Calculations with LDA in PySCF 2.15.1 supplied the band gaps for the 8 crystals of space group R-3m listed here. The atomic positions and cell shapes come from a prior relaxation at the PBE level. No calculation was needed for the mean atomic mass, which is fixed by the composition of each crystal.

```
crystal  mean atomic mass (u)  band gap (eV)
Sn2SeS3                 68.76            0.6
Pb2TeS                 143.51            0.5
Pb4SeS3                125.49            0.3
Sn2Se3S                 84.40            0.2
TaV                    115.95            0.0
CdSnTe2                121.58            0.0
WMo                    139.90            0.0
SiSn                    73.40            0.0
```

Separating out the 4 crystals that contain sulfur gives an average band gap of 0.4 eV for this group and 0.0 eV for all others. The mean atomic mass does not appear to follow the band gap in any recognisable way here.